All maximum shift of a host atom and outward shift of the neighbours values in the following table come from bond-order calculations in LAMMPS. The table covers 11 point defects in crystals that contain tellurium.

| crystal | crystal structure | defect | max. shift of a host atom (Å) | mean outward shift of neighbours (Å) |
|---|---|---|---|---|
| CdTe | zinc blende | Cd vacancy, cell of 31 atoms | 0.06 | 0.06 |
| Cd8Te3Se5 | Cm | Cd vacancy (site 7 of 8), cell of 31 atoms | 0.11 | 0.08 |
| ZnCd3Te4 | P-43m | Cd-on-Zn antisite, cell of 32 atoms | 0.13 | 0.13 |
| Cd3TeSe2 | P3m1 | Cd vacancy (site 6 of 6), cell of 35 atoms | 0.14 | 0.12 |
| ZnTe | I-4m2 | Zn vacancy, +1.5% biaxial strain in the (001) plane, cell of 31 atoms | 0.14 | −0.13 |
| Cd3Te2Se | P3m1 | Te-on-Se antisite (site 2 of 2), cell of 36 atoms | 0.14 | 0.14 |
| Cd2TeSe | R3m | Se-on-Te antisite, cell of 28 atoms | 0.14 | −0.14 |
| ZnCd5Te6 | P31m | Zn-on-Cd antisite (site 2 of 2), cell of 36 atoms | 0.15 | −0.14 |
| Cd6TeSe5 | P3m1 | Te-on-Se antisite (site 5 of 5), cell of 36 atoms | 0.17 | 0.13 |
| Zn4CdTe5 | R3m | Zn vacancy (site 3 of 4), cell of 29 atoms | 0.20 | −0.11 |
| ZnCdTe2 | P3m1 | Zn vacancy, cell of 35 atoms | 0.28 | 0.05 |

The largest maximum shift of a host atom in the table belongs to the Zn vacancy in ZnCdTe2 (0.28 Å), the smallest to the Cd vacancy in CdTe (0.06 Å). Maximum shift of a host atom does not follow outward shift of the neighbours here in any way I can make out. The 5 crystals that contain zinc have a mean maximum shift of a host atom of 0.18 Å. For the others the mean is 0.13 Å.